We compute the ionisation energy and minimum direct gap of 12 sheets that contain selenium with LDA, using PySCF, and collect the results in the table below. We relax all crystal structures with PBE+D3(BJ) before these calculations.

```
crystal	form	ionisation energy (eV)	minimum direct gap (eV)
GeSn2Se6	3 layers	6.07	0.4
HfSe2	5 layers	5.73	1.5
BiSbTeSe2	single layer	5.70	1.2
Cu2WSe2S2	single layer	5.63	1.9
BiSbSe3	3 layers	5.47	0.3
Bi4Te4SeS	2 layers	5.38	0.6
Bi2Te2Se	3 layers	5.24	0.4
BiSbTe2Se	parallel, Te over Se	5.17	0.5
As2Se3	single layer	5.11	0.9
BiSb3Te4Se2	2 layers	5.08	0.5
PtSe2	parallel, Se over a deeper Se	5.02	0.8
WSe2	4 layers	4.91	1.6
```

The highest ionisation energy belongs to GeSn2Se6 (6.07 eV) and the lowest ionisation energy to WSe2 (4.91 eV). The entries do not reveal a consistent dependence of the minimum direct gap on the ionisation energy.